For 7 sheets that contain selenium, the table gives the band gap, energy above the bulk and mean nearest-neighbour distance. These values come from calculations with PBE+D4, carried out in VASP.

```
crystal           form  band gap (eV)  energy above the bulk (J/m²)  mean nearest-neighbour distance (Å)
GaInSe3   single layer           0.46                         0.381                               2.5015
In2TeSe       2 layers           0.77                         0.316                               2.7532
Sb2Se3        3 layers           0.17                         0.403                               2.8325
Sb2TeSe2      2 layers           0.43                         0.417                               2.8738
Bi2Se3        3 layers           0.39                         0.389                               2.9018
Sb2Te2Se      3 layers           0.20                         0.579                               2.9615
Bi2Te2Se      3 layers           0.39                         0.419                               3.0540
```

Of all the crystals listed, Sb2Te2Se has the highest energy above the bulk (0.579 J/m²) and In2TeSe the lowest (0.316 J/m²). There is a tendency here: where the mean nearest-neighbour distance is larger, the energy above the bulk is mostly higher as well.

The tendency does not always hold. For In2TeSe the mean nearest-neighbour distance is 2.7532 Å, for GaInSe3 it is 2.5015 Å. The energy above the bulk of In2TeSe is 0.316 J/m², which is lower than the 0.381 J/m² of GaInSe3. The 3 crystals that contain antimony have a mean energy above the bulk of 0.466 J/m², the others one of 0.376 J/m².